Computed lattice parameter a, band gap and minimum optical phonon frequency for crystals of space group Pm-3m that contain oxygen

This brief covers 7 crystals of space group Pm-3m that contain oxygen. Their lattice parameter a, band gap and minimum optical phonon frequency, as listed in the table, were calculated with LDA in VASP.

```
crystal,a (Å),band gap (eV),min. optical phonon at Γ (cm⁻¹)
Li3OF,3.60,4.95,-192.67
Li3ClO,3.79,4.69,158.42
Li3BrO,3.88,4.29,171.12
Sc3CuO,4.24,0.00,120.82
Sc3ZnO,4.27,0.00,144.77
Na3ClO,4.39,2.16,81.60
MgSc3O,4.39,0.00,197.68
```

As a rule, though not without exception, the crystals with a larger lattice parameter a show a smaller band gap. The tendency does not hold for Na3ClO and Sc3CuO. Although Na3ClO has a larger lattice parameter a (4.39 Å, against 4.24 Å for Sc3CuO), its band gap of 2.16 eV is larger than the 0.00 eV of Sc3CuO. A mean band gap of 4.64 eV is found for the 3 entries that contain lithium, as against 0.54 eV for the others. Negative entries in the phonon frequency table represent imaginary frequencies, and a structure that shows them is not stable in the form given.